Crystals of space group Ama2 that contain oxygen: computed maximum atomic spin moment, volume per atom and formation energy

The table lists maximum atomic spin moment, volume per atom and formation energy for 15 crystals of space group Ama2 that contain oxygen, calculated at the PBE+U level with VASP. Mean atomic masses are taken from the formulas, not from the calculations.

```
crystal,max. spin moment of an atom (μB),volume per atom (Å³),formation energy (eV/atom),mean atomic mass (u)
Li2Mn2Si2O7,4.6,11.26,-2.708,22.46
V3NiO4F4,1.9,11.39,-2.603,29.29
CaVGe2O7,1.1,14.01,-2.412,31.66
Tl2Co2Si2O7,2.7,14.84,-2.118,53.45
Li2Co2Ge2O7,2.7,13.80,-1.925,29.92
K2Co2Ge2O7,2.7,15.45,-1.900,34.87
Na2Co2Ge2O7,2.7,13.90,-1.897,32.39
Ni2Ag2Si2O7,1.8,13.09,-1.872,38.56
Li2Ni2Ge2O7,1.8,13.32,-1.858,29.89
BaMnSe2O7,4.1,14.44,-1.793,42.02
Cr2PbO4,3.0,16.72,-1.737,53.60
V2AgAuO4,1.9,13.00,-1.735,58.84
Fe2PbSb3O8,4.3,16.45,-1.686,58.01
Mn2Ag2Ge2O7,4.6,14.91,-1.648,44.84
Co2Ag2Ge2O7,2.7,14.17,-1.426,45.45
```

The mean atomic mass tends to follow the formation energy: a higher formation energy usually comes with a higher mean atomic mass. Compare Li2Ni2Ge2O7 with Tl2Co2Si2O7: the formation energy is -1.858 eV/atom against -2.118 eV/atom, while the mean atomic mass is 29.89 u against 53.45 u, so the mean atomic mass of Li2Ni2Ge2O7 is lower despite its higher formation energy. The same deviation occurs for Mn2Ag2Ge2O7 and Cr2PbO4. With a formation energy of -1.648 eV/atom against -1.737 eV/atom, Mn2Ag2Ge2O7 has the higher formation energy, while its mean atomic mass (44.84 u) is lower than that of Cr2PbO4 (53.60 u). The series Li2Co2Ge2O7 -1.925 eV/atom, Na2Co2Ge2O7 -1.897 eV/atom, K2Co2Ge2O7 -1.900 eV/atom replaces one element by the next in its group, but the formation energy shows no steady direction. Among these crystals, the highest formation energy belongs to Co2Ag2Ge2O7 and the lowest formation energy to Li2Mn2Si2O7. Averaged over the 4 crystals that contain silver, the formation energy is -1.670 eV/atom, compared with -2.058 eV/atom for the rest.